# Calculated density of states near the Fermi level, change in volume per atom and distance to the site's neighbours of magnesium-doped crystals

The table lists the density of states near the Fermi level, change in volume per atom and distance to the site's neighbours of 10 magnesium-doped crystals. All values were calculated with PBE in VASP 6.6.1.

| crystal | crystal structure | defect | DOS within 0.4 eV of the Fermi level (states/eV per atom) | change in volume (%) | mean distance to neighbours (Å) |
|---|---|---|---|---|---|
| CdPd5Se | P4/mmm | Mg-doped, cell of 28 atoms | 0.38 | −0.7 | 2.84 |
| LiCd | WC type | Mg-doped, cell of 36 atoms | 0.39 | −0.1 | 3.06 |
| ScTiN2 | Pmmn | Mg-doped, cell of 32 atoms | 0.26 | 0.4 | 2.21 |
| Ti3WC4 | R-3m | Mg-doped, cell of 32 atoms | 0.26 | 0.7 | 2.24 |
| LiInAg2 | Heusler | Mg-doped, cell of 32 atoms | 0.29 | 0.7 | 2.96 |
| Ba2TiNbO6 | P4/mmm | Mg-doped, cell of 40 atoms | 0.13 | 1.1 | 2.17 |
| HfTiSi4 | F222 | Mg-doped, cell of 36 atoms | 0.36 | 1.1 | 2.86 |
| HfTiC2 | R-3m | Mg-doped, cell of 28 atoms | 0.25 | 1.2 | 2.31 |
| ZrHfTi2Si8 | Cm | Mg-doped, cell of 24 atoms | 0.26 | 1.7 | 2.74 |
| MnGa4 | Im-3m | Mg-doped, cell of 30 atoms | 0.42 | 3.7 | 2.54 |

- In this table, the density of states near the Fermi level of Mg-doped MnGa4 is the highest, at 0.42 states/eV per atom. That of Mg-doped Ba2TiNbO6 is the lowest, at 0.13 states/eV per atom.
- In most cases, a higher density of states near the Fermi level comes with a larger distance to the site's neighbours.
- An exception is Mg-doped MnGa4. Its density of states near the Fermi level of 0.42 states/eV per atom is higher than the 0.29 states/eV per atom of Mg-doped LiInAg2. Its distance to the site's neighbours of 2.54 Å is smaller than the 2.96 Å of Mg-doped LiInAg2.